This table covers density and volume per atom for 8 crystals of three elements. The numbers come from calculations. They were run in UPET 0.3.1 with PET-OMAD-S. The mean atomic mass is known from the formula alone. The calculations do not produce it.

| crystal | mean atomic mass (u) | density (g/cm³) | volume per atom (Å³) |
|---|---|---|---|
| B4AsN3 (Pmm2) | 20.0 | 4.4 | 7.498 |
| TaNbC2 (Ama2) | 74.5 | 10.9 | 11.326 |
| TaCrC2 (P-6m2) | 64.2 | 9.4 | 11.386 |
| Ga4P3N (Cm) | 48.2 | 4.5 | 17.747 |
| ZrTiS4 (P-4m2) | 44.6 | 3.9 | 18.781 |
| CaHgAs (P-62m) | 105.2 | 7.5 | 23.322 |
| Ga3In5Te8 (C2) | 112.8 | 6.4 | 29.410 |
| AlIn3Sb4 (Amm2) | 107.3 | 5.4 | 33.081 |

AlIn3Sb4 has the largest volume per atom in the table, at 33.081 Å³. B4AsN3 has the smallest, at 7.498 Å³. There is a trend here. Where the mean atomic mass is higher, the volume per atom is mostly larger as well. TaNbC2 and ZrTiS4 break this trend. TaNbC2 has the higher mean atomic mass of the two, 74.5 u against 44.6 u. Yet its volume per atom is smaller: 11.326 Å³ against 18.781 Å³.